Calculated values only: elastic constant C33 and elastic constant C11 of 14 crystals that contain zirconium, obtained with SevenNet at the SevenNet-0+D3(BJ) level.

```
crystal             C33 (GPa)  C11 (GPa)
ZrSeS (P3m1)             51.9        107
ZrPbI2O2 (P4mm)          43.1        110
BaZrI2O2 (P4mm)          29.7        115
Zr2TiVS8 (P-3m1)         50.9        116
CaZrI2O2 (P4mm)          26.4        127
Zr2HfTiSe8 (I-42m)      122.1        142
ZrCuTeO6 (P4_2nm)       277.8        189
ZrHfS4 (I-4m2)           49.6        202
Ba3ZrSn2O9 (P-3m1)      258.8        261
NaZr2BiO6 (P4/mmm)      320.6        288
Sc4ZrTi2O12 (R-3)       185.7        329
Sc4Zr2TiO12 (R-3)       177.5        336
ZrHfGe2O8 (I-4m2)       408.1        354
Zr3Hf2O10 (R-3m)        326.4        360
```

Broadly, where the elastic constant C33 is higher, the elastic constant C11 is higher too. Compare ZrSeS with CaZrI2O2. The elastic constant C33 of ZrSeS is 51.9 GPa, that of CaZrI2O2 26.4 GPa, and yet the elastic constant C11 of ZrSeS (107 GPa) is lower than that of CaZrI2O2 (127 GPa). Averaged over the 3 crystals that contain iodine, the elastic constant C11 is 117 GPa, against 244 GPa for the rest. At 360 GPa, the elastic constant C11 of Zr3Hf2O10 is the highest in the set, while ZrSeS sits at the bottom with 107 GPa.